Calculated Poisson's ratio, Young's modulus, bulk modulus and lattice parameter a of crystals of the Cu3Au type that contain scandium

We calculated the Poisson's ratio, Young's modulus, bulk modulus and lattice parameter a of 6 crystals of the Cu3Au type that contain scandium. The calculations used MACE-MPA-0 and were run in MACE.

| crystal | Poisson's ratio | Young's modulus (GPa) | bulk modulus (GPa) | a (Å) |
|---|---|---|---|---|
| LaSc3 | 0.25 | 70 | 47.13 | 4.802 |
| ScIn3 | 0.31 | 66 | 56.65 | 4.536 |
| ScZr3 | 0.31 | 83 | 71.98 | 4.524 |
| ScGa3 | 0.28 | 111 | 84.32 | 4.126 |
| ScNi3 | 0.30 | 186 | 151.84 | 3.712 |
| ScPt3 | 0.31 | 219 | 193.02 | 4.021 |

The Young's modulus is highest for ScPt3 (219 GPa) and lowest for ScIn3 (66 GPa). Crystals with a higher Young's modulus mostly have a higher bulk modulus as well. An exception to the trend: LaSc3 has a higher Young's modulus than ScIn3 (70 GPa against 66 GPa), but a lower bulk modulus (47.13 GPa against 56.65 GPa).